Crystals that contain silver and their minimum direct gaps

For 6 crystals that contain silver, the minimum direct gaps were obtained from r2SCAN+rVV10 calculations carried out with the unnamed code, and the results are collected in the following table. The underlying structures are those obtained from an earlier relaxation with PBE. The column for mean atomic mass follows from the formula of each crystal and does not depend on the calculations.

| crystal | structure | mean atomic mass (u) | minimum direct gap (eV) |
|---|---|---|---|
| SrCdAg4O4 | C2 | 69.55 | 0.87 |
| SrCaAg4O4 | C2 | 62.32 | 1.66 |
| Na12CuAgAu2O8 | Amm2 | 40.38 | 1.71 |
| BaSrAg4O4 | C2 | 72.04 | 1.85 |
| SrAg4SnO4 | C2 | 70.18 | 2.01 |
| SrAg4PbO4 | C2 | 79.03 | 2.25 |

The minimum direct gap ranges from 0.87 eV for SrCdAg4O4 to 2.25 eV for SrAg4PbO4. A higher mean atomic mass is usually accompanied by a larger minimum direct gap in this table. Not every pair follows the trend. SrCdAg4O4, whose mean atomic mass is higher than that of Na12CuAgAu2O8 (69.55 u versus 40.38 u), has a minimum direct gap of 0.87 eV, which is smaller than the 1.71 eV found for Na12CuAgAu2O8. A similar mean atomic mass does not imply a similar minimum direct gap: SrCdAg4O4 and SrAg4SnO4 have mean atomic masses of 69.55 u and 70.18 u but minimum direct gaps of 0.87 eV and 2.01 eV.